## Density, volume per atom and band gap for crystals of space group P2_1/c

Below are the density, volume per atom and band gap of 11 crystals of space group P2_1/c, as calculated using PBEsol in VASP.

```
crystal    density (g/cm³)  volume per atom (Å³)  band gap (eV)
Al9Pt2                 5.9                  16.3           0.00
CoSb2                  8.6                  19.6           0.00
LiSe2C                 3.7                  20.0           0.45
ZnCdSe4                6.2                  22.1           0.59
K2Zn2O3                4.1                  14.8           1.45
Na2Zn2S3               3.1                  21.0           2.05
MgGeN2                 4.2                  12.4           2.41
MgVBiO5                5.4                  13.9           3.04
GeTe2O6                5.3                  14.7           3.62
Sc2ZnSiO6              4.9                   9.6           4.26
KHSO4                  2.3                  14.2           5.66
```

Of the crystals listed, ZnCdSe4 has the largest volume per atom (22.1 Å³) and Sc2ZnSiO6 the smallest (9.6 Å³). On the whole, crystals with a larger volume per atom have a smaller band gap. Compare Na2Zn2S3 with Al9Pt2: volume per atom 21.0 Å³ against 16.3 Å³, band gap 2.05 eV against 0.00 eV. Here the larger volume per atom comes with a larger band gap, contrary to the tendency. Splitting the table, the 5 crystals that contain oxygen give a mean volume per atom of 13.4 Å³ and the others 18.6 Å³.

PBEsol generally underestimates band gaps relative to measurement. It should be borne in mind that some of these crystals exist only on paper, and the calculations do not establish whether all of them can be made.